VASP was used with PBEsol to calculate minimum direct gap, bulk modulus, shear modulus and volume per atom. The calculations cover 13 crystals of two elements. The table below gives the results.

```
crystal    structure  minimum direct gap (eV)  bulk modulus (GPa)  shear modulus (GPa)  volume per atom (Å³)
Sr2Ge           Pnma                      0.3                  30                17.29                  32.5
NaO             Immm                      2.1                  49                25.82                  13.1
KN3             R-3m                      4.5                  18                 4.72                  20.2
GeC7           P-43m                      2.3                 336               320.98                   7.1
YH3        ReO3 type                      2.6                  36                13.66                  18.7
ScN      zinc blende                      2.3                 149                43.97                  14.2
TlCl            Cmcm                      2.1                  21                 6.87                  29.0
Si5Sn3         P-43m                      0.5                  68                41.97                  25.0
MnF2        P4_2/mnm                      2.1                  96                27.42                  12.9
CdP2          I4_122                      1.5                  55                27.80                  21.7
BP          wurtzite                      2.7                 170               164.05                  11.5
FeF2          rutile                      0.2                 112                32.83                  11.7
HgP2        P6_3/mmc                      0.2                  31                17.91                  21.6
```

Sorting by bulk modulus gives a rough picture of the shear modulus. Crystals with a higher bulk modulus mostly also have a higher shear modulus. YH3 and Sr2Ge are an example of an exception. Although the bulk modulus of YH3 is higher, at 36 GPa against 30 GPa, its shear modulus is lower, at 13.66 GPa against 17.29 GPa. The bulk modulus ranges from 18 GPa for KN3 to 336 GPa for GeC7.